Calculated values of Debye temperature, elastic constant C13, lattice parameter a and formation energy are given below for 11 crystals of space group P-42m. All were obtained with SevenNet-0 using SevenNet 0.13.0.

```
crystal    elastic Debye temperature (K)  C13 (GPa)  a (Å)  formation energy (eV/atom)
In4SbAsP2                         193.04         35  6.156                     -0.1637
Si5Sn2Pb                          215.67         47  6.032                      0.2894
Ga4SbAsP2                         269.63         47  5.684                     -0.3057
CaZn6CdS8                         281.13         53  5.622                     -0.8894
Si5GeSn2                          302.17         52  5.706                      0.1018
Si5Sn2C                           306.11         62  5.237                      0.2680
MgZn6CdS8                         318.99         55  5.543                     -0.8535
ZrHf2NbO8                         325.70         92  5.089                     -3.1625
Al4SbAsP2                         360.76         60  5.693                     -0.4562
YAl2InN4                          483.39        120  4.746                     -0.9389
ScAl2InN4                         571.67        141  4.654                     -1.0570
```

- Among the crystals listed, ScAl2InN4 has the highest elastic constant C13, at 141 GPa, and In4SbAsP2 the lowest, at 35 GPa.
- Crystals with a higher elastic constant C13 tend to have a higher Debye temperature as well.
- An exception is formed by CaZn6CdS8 and Si5GeSn2: the elastic constant C13 of CaZn6CdS8 (53 GPa) is higher than that of Si5GeSn2 (52 GPa), yet its Debye temperature (281.13 K) is lower than that of Si5GeSn2 (302.17 K).
- The mean elastic constant C13 amounts to 107 GPa among the 3 crystals that contain aluminium and to 55 GPa among the rest.